We calculated mean nearest-neighbour distance and elastic constant C44 for 9 crystals that contain phosphorus. The method was SevenNet-0. The program was SevenNet. The results are listed below.

```
crystal      structure  mean nearest-neighbour distance (Å)  C44 (GPa)
TaNbP2           P-3m1                               2.5264      65.24
Al3GaIn2P6        P31m                               2.4092      28.73
Hf2Ru2AsP          P-6                               2.5319      40.16
Ga5Sb2As2P         R3m                               2.5020      14.16
CaLi2MgP2O8        P-3                               1.7176      45.79
Zr10Al3P3        P-62m                               2.7541      27.85
NaPF6              R-3                               1.7246      14.03
Li3P             Fm-3m                               2.5783      58.25
GaB4AsP4           R3m                               2.0058      44.40
```

In this table, elastic constant C44 and mean nearest-neighbour distance show no clear relation. Ga5Sb2As2P and NaPF6 are close in elastic constant C44 (14.16 GPa and 14.03 GPa). They are far apart in mean nearest-neighbour distance (2.5020 Å and 1.7246 Å). The elastic constant C44 ranges from 14.03 GPa for NaPF6 to 65.24 GPa for TaNbP2.